The band gaps shown here were calculated for 20 crystals that contain fluorine with GPAW at the HSE06@PBE level. The calculations start from structures that had already been relaxed with r2SCAN. The mean atomic mass needs no calculation, since it follows from each formula. Not every crystal here is known to exist outside calculations, and this kind of calculation does not show which ones can be made.

\begin{tabular}{lrrr}
\hline
crystal & structure & mean atomic mass (u) & band gap (eV) \\
\hline
KMgF3 & cubic perovskite & 24.1 & 9.6 \\
CsRbZrF6 & P-3m1 & 47.1 & 9.5 \\
Cs2NaYF6 & Fm-3m & 49.2 & 9.4 \\
Y3AlF12 & Im-3m & 32.6 & 8.8 \\
Ca3MgF8 & Pm-3m & 24.7 & 8.7 \\
K3SiF7 & P4/mbm & 25.3 & 8.6 \\
Cs2PO3F & Pnma & 52.0 & 6.4 \\
K3SeO4F & I4/mcm & 31.0 & 6.1 \\
K2PbF6 & Fm-3m & 44.4 & 5.5 \\
Tl3SiF7 & P4/mbm & 70.4 & 4.7 \\
CdF2 & P3\_121 & 50.1 & 4.3 \\
SnPbF4 & C222\_1 & 67.0 & 4.1 \\
KAgF2 & P-3m1 & 46.2 & 3.7 \\
Cs2TlMoF6 & Fm-3m & 68.0 & 3.5 \\
CsTlF3 & Fm-3m & 78.9 & 3.3 \\
Cs2SnPbF6 & P4/mmm & 70.6 & 2.8 \\
La2Lu2N3F3 & Pm & 72.7 & 2.3 \\
BiCl2F & P4/mmm & 74.7 & 2.0 \\
BaCdPF & P4/nmm & 74.9 & 1.9 \\
CsRbSnI5F & Imm2 & 110.1 & 1.4 \\
\hline
\end{tabular}

KMgF3 and CsRbSnI5F mark the two ends of the range in band gap, with 9.6 eV and 1.4 eV. In general, the mean atomic mass decreases as the band gap increases, though not in every case. The trend does not always hold. Cs2NaYF6 has a larger band gap than K3SeO4F (9.4 eV against 6.1 eV), yet its mean atomic mass is higher: 49.2 u compared with 31.0 u. The mean band gap is 2.8 eV among the 3 crystals that contain tin and 5.8 eV among the others.